Each row is one of 6 crystals that contain platinum. The density and bulk modulus come from calculations with AM05. The program was SIESTA 5.4.2.

```
crystal             density (g/cm³)  bulk modulus (GPa)
Cd2AuPtPb2 (F222)              12.8                74.2
AuPt3 (Cu3Au type)             21.0               248.7
Cs2PtF6 (Fm-3m)                 5.2                15.2
LiGa2Pt (Heusler)              10.0               110.5
Ag3Pt (Cu3Au type)             13.3               139.9
PtSb (NiAs type)               12.6               134.8
```

The bulk modulus ranges from 15.2 GPa for Cs2PtF6 to 248.7 GPa for AuPt3. Compare the density with the bulk modulus. In most cases the crystal whose density is higher also has the higher bulk modulus. Compare Cd2AuPtPb2 and LiGa2Pt. Cd2AuPtPb2 has the higher density, 12.8 g/cm³ against 10.0 g/cm³. But its bulk modulus, 74.2 GPa, is lower than the 110.5 GPa of LiGa2Pt.